# Birefringence, Debye temperature, elastic constant C11 and maximum zone-centre phonon frequency without LO shift in crystals that contain oxygen

Here we look at 13 crystals that contain oxygen. The table shows their birefringence, Debye temperature, elastic constant C11 and maximum zone-centre phonon frequency without LO shift. We calculated these values with PBE, using VASP 6.6.1.

| crystal | birefringence, extraordinary less ordinary index | elastic Debye temperature (K) | C11 (GPa) | max. phonon at Γ, no LO shift (cm⁻¹) |
|---|---|---|---|---|
| GeO2 (P3_121) | 0.0310 | 344 | 58.8 | 882.42 |
| TiO2 (P6_222) | 0.0365 | 316 | 98.7 | 952.89 |
| Ba2SnO4 (I4/mmm) | 0.0239 | 366 | 169.4 | 554.01 |
| Ba2TiPbO6 (Fm-3m) | 0.0000 | 447 | 235.4 | 683.57 |
| YPO4 (I4_1/amd) | 0.1176 | 552 | 237.9 | 1002.61 |
| Ba2HfPbO6 (Fm-3m) | 0.0000 | 407 | 241.4 | 725.83 |
| Sr2HfPbO6 (Fm-3m) | 0.0000 | 418 | 261.1 | 779.79 |
| BaTiO3 (cubic perovskite) | 0.0000 | 594 | 279.6 | 454.11 |
| ZrGeO4 (I-4m2) | 0.0213 | 475 | 280.9 | 691.24 |
| AlCuO2 (R-3m) | -0.3076 | 610 | 283.8 | 730.64 |
| MgGeO3 (R-3) | -0.0973 | 681 | 336.2 | 665.60 |
| ScAlO3 (R3c) | -0.0613 | 763 | 362.1 | 674.32 |
| Ca2TaAlO6 (P4/mmm) | -0.0263 | 635 | 375.5 | 790.33 |

There is a tendency in the table. Crystals with a higher Debye temperature generally show a higher elastic constant C11. It holds for most crystals, but not necessarily for all. Be careful with this trend. For Ba2TiPbO6, the Debye temperature is 447 K and the elastic constant C11 is 235.4 GPa. For Ba2HfPbO6, the Debye temperature is 407 K and the elastic constant C11 is 241.4 GPa. Here the higher Debye temperature comes with an elastic constant C11 that is lower. Take the 3 crystals that contain aluminium. Their elastic constant C11 averages 340.5 GPa. The other crystals average 219.9 GPa. Let us start with the elastic constant C11. Ca2TaAlO6 has the highest elastic constant C11 in the table, at 375.5 GPa. GeO2 has the lowest, at 58.8 GPa.